# Band gaps of crystals of space group R-3 that contain oxygen

Calculations with PBE in FLEUR give the band gaps of the 11 crystals of space group R-3 that contain oxygen listed in the table below. One column stands apart: the mean atomic mass is fixed by the formula and is not a result of the calculations.

| crystal | mean atomic mass (u) | band gap (eV) |
|---|---|---|
| MgSiO3 | 20.1 | 5.71 |
| MgGeO3 | 29.0 | 3.66 |
| Ga2O3 | 37.5 | 2.38 |
| MgSnO3 | 38.2 | 2.58 |
| WSO6 | 39.0 | 1.94 |
| Sm2TiAlO6 | 47.2 | 0.00 |
| LiTaO3 | 47.2 | 4.45 |
| Na2LiOs2O6 | 48.1 | 0.00 |
| La2CrFeO6 | 48.2 | 0.00 |
| K2LiOs2O6 | 51.1 | 0.00 |
| Ba2BiSbO6 | 70.1 | 1.81 |

A larger band gap mostly goes together with a lower mean atomic mass in this table, although some crystals depart from this. One departure from the rule is found in LiTaO3, whose band gap of 4.45 eV is larger than the 2.38 eV of Ga2O3, while its mean atomic mass of 47.2 u is higher than the 37.5 u of Ga2O3.

It is useful to split the table. The 3 crystals that contain magnesium average 3.98 eV in band gap, while the others average 1.32 eV. Consider the series MgSiO3 5.71 eV, MgGeO3 3.66 eV, MgSnO3 2.58 eV. One element is replaced by the next one down its group, and each time the band gap decreases.